The table below lists the mean nearest-neighbour distances of 13 crystals that contain indium, calculated with PBE in Quantum ESPRESSO. As a quantity determined by the formula, the mean atomic mass is not among the calculated results.

| crystal | structure | mean atomic mass (u) | mean nearest-neighbour distance (Å) |
|---|---|---|---|
| InBPN | P3m1 | 42.7 | 1.8282 |
| In2Cd2O5 | P6_3/mmc | 59.4 | 2.1818 |
| GaInAsN | R3m | 68.4 | 2.2756 |
| Hf3InN4 | Pm-3m | 88.3 | 2.3010 |
| AlIn2BSb2As2 | Cmm2 | 82.6 | 2.4046 |
| Ga4In2As3P3 | Cm | 68.9 | 2.4498 |
| In7As2P5 | R3m | 79.2 | 2.5942 |
| Nb6AlIn | Pm-3 | 87.4 | 2.6370 |
| TaNbIn2Fe4 | R-3m | 90.9 | 2.6486 |
| LiIn2Rh | Heusler | 84.9 | 2.8224 |
| Cs2LiInBr6 | P4/mmm | 86.7 | 2.9619 |
| CaIn10Cd | P6/mmm | 108.4 | 3.2174 |
| CaIn10Hg | P6/mmm | 115.7 | 3.2208 |

As a rule, though with some exceptions, the mean atomic mass is higher for crystals whose mean nearest-neighbour distance is larger. Against this tendency, the mean atomic mass of In7As2P5 is lower than that of Hf3InN4, 79.2 u as opposed to 88.3 u, even though In7As2P5 has the larger mean nearest-neighbour distance of the two (2.5942 Å as opposed to 2.3010 Å). Of the crystals listed, CaIn10Hg has the largest mean nearest-neighbour distance, at 3.2208 Å, and InBPN has the smallest, at 1.8282 Å.